**Band gaps of crystals that contain tungsten**

We calculate the band gaps of 9 crystals that contain tungsten. We use r2SCAN+rVV10 and run the calculations in VASP 6.6.1. The table below shows the results. We take the structures as relaxed with PBE+D3(BJ). The formula fixes the mean atomic mass. The calculations do not produce it.

| crystal | structure | band gap (eV) | mean atomic mass (u) |
|---|---|---|---|
| TaW2MoSe8 | Pmm2 | 0.000 | 106.36 |
| W2Mo2TeSe7 | Pm | 0.806 | 103.33 |
| WMoSe4 | P-3m1 | 0.857 | 99.28 |
| ReWSe2S2 | P-6m2 | 0.000 | 98.69 |
| WMoSe2S2 | R3m | 0.699 | 83.64 |
| WMo3Se5S3 | Pm | 0.818 | 80.23 |
| ZrAg2WS4 | P3m1 | 0.000 | 77.38 |
| ReW2MoS8 | Pm | 0.000 | 75.53 |
| WMo3Se3S5 | Pm | 0.834 | 72.41 |

WMoSe4 and ReWSe2S2 match closely in mean atomic mass, at 99.28 u and 98.69 u. In band gap they differ clearly, with 0.857 eV and 0.000 eV. In this table the mean atomic mass and the band gap show no clear relation.